# Computed density, volume per atom and formation energy for crystals of three elements

Using PBE as implemented in VASP 6.6.1, we computed the density, volume per atom and formation energy of 17 crystals of three elements. The table below summarizes these values. Unlike the other columns, the mean atomic mass comes from the formula rather than from the calculations.

| crystal | structure | density (g/cm³) | mean atomic mass (u) | volume per atom (Å³) | formation energy (eV/atom) |
|---|---|---|---|---|---|
| Cu3SeC | Amm2 | 7.168 | 56.3 | 13.047 | 0.52 |
| InAlSb2 | R-3m | 6.028 | 96.3 | 26.536 | 0.02 |
| Ga3In5N8 | P-4 | 6.484 | 56.0 | 14.332 | -0.08 |
| TaNbW3 | I4mm | 16.273 | 165.1 | 16.844 | -0.09 |
| Hg5Te3Se2 | Imm2 | 7.463 | 154.4 | 34.350 | -0.17 |
| Ge2SeS | P4/mmm | 4.961 | 64.1 | 21.445 | -0.19 |
| TeSe3O12 | P-1 | 5.280 | 34.8 | 10.938 | -0.28 |
| TlMo3Te3 | P6_3/m | 7.665 | 125.0 | 27.080 | -0.29 |
| CoRu3Si8 | R-3m | 5.590 | 48.9 | 14.526 | -0.32 |
| GaTlSe2 | I222 | 6.505 | 108.0 | 27.572 | -0.34 |
| LaGePb | P-6m2 | 7.952 | 139.6 | 29.149 | -0.42 |
| ZrW2N3 | C2/m | 12.758 | 83.5 | 10.867 | -0.45 |
| HfAg4S4 | I-42m | 5.759 | 82.0 | 23.650 | -0.53 |
| AlGa4N5 | Imm2 | 5.411 | 37.6 | 11.535 | -0.65 |
| LaAuGe | P6_3mc | 9.387 | 136.2 | 24.088 | -0.90 |
| ZrHfS4 | I4_1/a | 5.270 | 66.3 | 20.900 | -1.33 |
| TiCrO3 | R32 | 4.801 | 29.6 | 10.229 | -2.41 |

The volume per atom ranges from 10.229 Å³ for TiCrO3 up to 34.350 Å³ for Hg5Te3Se2. The mean atomic mass and the volume per atom largely move together, so a higher mean atomic mass mostly comes with a larger volume per atom. An exception is TaNbW3: its mean atomic mass is higher than that of InAlSb2 (165.1 u against 96.3 u), yet its volume per atom is smaller (16.844 Å³ against 26.536 Å³). The 3 crystals that contain nitrogen have a mean volume per atom of 12.245 Å³, while the others average 21.454 Å³. The mean atomic mass of ZrW2N3 (83.5 u) is close to that of HfAg4S4 (82.0 u), whereas their volume per atom is clearly different (10.867 Å³ and 23.650 Å³).